# Values of density of states near the Fermi level, surface energy and work function in films with (110) faces

The table below lists the density of states near the Fermi level, surface energy and work function of 12 films with (110) faces, all calculated with PBE in the unnamed plane-wave code.

```
crystal,crystal structure,film,DOS within 0.2 eV of the Fermi level (states/eV per atom),surface energy (J/m²),work function (eV)
LaC2(110),I4/mmm,11.2 Å,0.375,0.55,2.41
YCu(110),CsCl type,7.3 Å,0.917,1.10,3.21
Hf2CuPt(110),P4/mmm,4.7 Å,1.330,1.65,4.01
HfTiSi4(110),F222,6.4 Å,0.457,2.06,4.04
Fe4Co(110),I4/m,4.5 Å,1.169,2.62,4.06
In2Au(110),antifluorite,9.5 Å,0.397,0.51,4.12
IrSn4(110),Ccce,11.3 Å,0.399,0.70,4.13
Al2Cu(110),antifluorite,16.4 Å,0.332,1.26,4.52
AlCu3(110),Fm-3m,4.1 Å,0.433,1.33,4.66
Al2CuIr(110),Cmme,10.8 Å,0.316,1.57,4.73
Ni3Pt(110),C2/m,8.8 Å,1.529,2.10,5.06
NiPt(110),P4/mmm,5.8 Å,1.774,2.07,5.26
```

On the whole, the surface energy goes up with the density of states near the Fermi level: where the density of states near the Fermi level is higher, the surface energy is mostly higher too. The tendency does not hold for IrSn4(110) and Al2CuIr(110). Although IrSn4(110) has a higher density of states near the Fermi level (0.399 states/eV per atom against 0.316 states/eV per atom), its surface energy (0.70 J/m²) is lower than that of Al2CuIr(110) (1.57 J/m²). The density of states near the Fermi level ranges from 0.316 states/eV per atom for Al2CuIr(110) up to 1.774 states/eV per atom for NiPt(110).